**A table of formation energy, elastic constant C44 and elastic constant C12 for crystals of space group P-43m**

Below are 16 crystals of space group P-43m. For each one the table gives the formation energy, elastic constant C44 and elastic constant C12, as calculated with r2SCAN in the unnamed code.

```
crystal,formation energy (eV/atom),C44 (GPa),C12 (GPa)
Na3CuBr4,-1.4339,4,18.89
Mg3ZnSe4,-1.2996,28,45.29
Na3CuI4,-1.1913,4,14.44
ZnCd3Se4,-0.7744,26,47.61
Al4SbAs3,-0.5119,53,50.63
BeCu3S4,-0.5046,42,76.82
Ga4PN3,-0.3937,119,114.73
FeCu3S4,-0.3875,20,24.84
Ga4Sb3As,-0.2661,46,39.41
GaIn3Sb4,-0.2311,30,31.38
Ta4GeC3,0.0073,14,141.31
SiGe4Sn3,0.0586,50,40.08
Fe7RhRe4Si4,0.0601,120,252.25
Si3Sn5,0.1406,45,39.13
SiSn3C4,0.5037,142,108.37
Ge3C5,0.6533,229,121.94
```

On the whole, formation energy and elastic constant C44 go together here: where the formation energy is higher, the elastic constant C44 is usually higher too. Exceptions exist. For Ta4GeC3, the formation energy is 0.0073 eV/atom and the elastic constant C44 14 GPa, for Al4SbAs3 they are −0.5119 eV/atom and 53 GPa, so the formation energy of Ta4GeC3 is higher while its elastic constant C44 is lower.